Calculated values of the band gap and longitudinal speed of sound are given below for 17 crystals that contain antimony. They were obtained with r2SCAN, using VASP. Not all of the crystals considered here are necessarily accessible in practice. Calculations of this kind do not decide that question, and some of the crystals exist only on paper.

```
crystal,structure,band gap (eV),longitudinal speed of sound (km/s)
Mg2BiSb3O12,Cmm2,1.1,6.87
IrSbTe,P2_13,0.9,4.80
LaSbO3,R3m,4.0,3.80
BaSrAgSbO6,I-4,1.0,5.26
ScNiSb,half-Heusler,0.3,5.63
Al3Sb2As,Imm2,1.3,5.19
NbFeSb,half-Heusler,0.8,5.87
LuNiSb,half-Heusler,0.3,4.50
Al4Sb3P,Pmm2,0.9,5.34
YPdSb,half-Heusler,0.3,4.64
Al2SbAs,P-4m2,1.1,5.37
Ru3Sb,Cu3Au type,0.0,5.44
AlCdSbSe,R3m,0.9,4.18
AlGa2SbAs2,P3m1,0.2,4.97
CuSbN2,I-42d,0.0,5.43
MgNi2Sb,Heusler,0.0,5.00
PtSb,NiAs type,0.0,3.82
```

The band gap and the longitudinal speed of sound do not appear to be related in any clear way for the crystals listed here.